Listed below are the calculated density and mean nearest-neighbour distance of 7 crystals that contain molybdenum. The calculations were done with PBE in VASP 6.6.1. The mean atomic mass in the table is not a result of the calculations. It follows directly from the chemical formula.

| crystal | structure | mean atomic mass (u) | density (g/cm³) | mean nearest-neighbour distance (Å) |
|---|---|---|---|---|
| WMoO4 | P2_1/c | 57.3 | 8.5 | 1.98 |
| MoN | I4/mmm | 55.0 | 7.5 | 2.08 |
| VMoN2 | P-3m1 | 43.7 | 7.7 | 2.11 |
| Cu2MoSnS6 | R3 | 53.4 | 4.5 | 2.29 |
| NbMo2Si6 | C222 | 50.4 | 6.0 | 2.56 |
| NbMo2Ge6 | C222 | 80.1 | 8.4 | 2.66 |
| TaMo7 | P2/m | 106.6 | 11.0 | 2.73 |

Looking down the table, one sees that the mean atomic mass mostly follows the density: crystals with a higher density usually have a higher mean atomic mass. A comparison of VMoN2 with Cu2MoSnS6 runs against this tendency: VMoN2 has a higher density (7.7 g/cm³ against 4.5 g/cm³), and yet its mean atomic mass, 43.7 u, is lower than the 53.4 u of Cu2MoSnS6. Its heavier atoms would make Cu2MoSnS6 denser, but its volume per atom of 19.645 Å³, against 9.421 Å³ for VMoN2, more than offsets this. Density is mean atomic mass divided by volume per atom, which explains the result completely. The highest density in the table belongs to TaMo7, with 11.0 g/cm³, and the lowest density to Cu2MoSnS6, with 4.5 g/cm³.